**Computed density and volume per atom for crystals that contain oxygen**

For 9 crystals that contain oxygen, we calculate the density and volume per atom with CHGNet 0.3.0, running the calculations in the chgnet package, and collect the results in the table below. We take the mean atomic mass straight from each formula rather than from the calculations.

```json
[
  {"crystal": "ZrSO", "structure": "P2_13", "density (g/cm³)": 4.80, "mean atomic mass (u)": 46.4, "volume per atom (Å³)": 16.1},
  {"crystal": "WO3", "structure": "P6/mmm", "density (g/cm³)": 6.12, "mean atomic mass (u)": 58.0, "volume per atom (Å³)": 15.7},
  {"crystal": "TaPb2BiO6", "structure": "P4/mmm", "density (g/cm³)": 9.57, "mean atomic mass (u)": 90.0, "volume per atom (Å³)": 15.6},
  {"crystal": "Hf2WMoO10", "structure": "Cm", "density (g/cm³)": 6.66, "mean atomic mass (u)": 56.9, "volume per atom (Å³)": 14.2},
  {"crystal": "Sr2YVO6", "structure": "Fm-3m", "density (g/cm³)": 4.92, "mean atomic mass (u)": 41.1, "volume per atom (Å³)": 13.9},
  {"crystal": "MgZn2CdO4", "structure": "P3m1", "density (g/cm³)": 5.09, "mean atomic mass (u)": 41.4, "volume per atom (Å³)": 13.5},
  {"crystal": "Si2N2O", "structure": "Cmc2_1", "density (g/cm³)": 2.73, "mean atomic mass (u)": 20.0, "volume per atom (Å³)": 12.2},
  {"crystal": "CaRuO3", "structure": "Pnma", "density (g/cm³)": 5.36, "mean atomic mass (u)": 37.8, "volume per atom (Å³)": 11.7},
  {"crystal": "Li8CoO6", "structure": "P6_3cm", "density (g/cm³)": 2.42, "mean atomic mass (u)": 14.0, "volume per atom (Å³)": 9.6}
]
```

Crystals with a higher mean atomic mass mostly have a larger volume per atom as well. Compare TaPb2BiO6 with ZrSO. The mean atomic mass is higher for TaPb2BiO6, 90.0 u against 46.4 u, and still the volume per atom of TaPb2BiO6 is smaller: 15.6 Å³ against 16.1 Å³. Between Li8CoO6, at 9.6 Å³, and ZrSO, at 16.1 Å³, lie the volumes per atom of all the other crystals.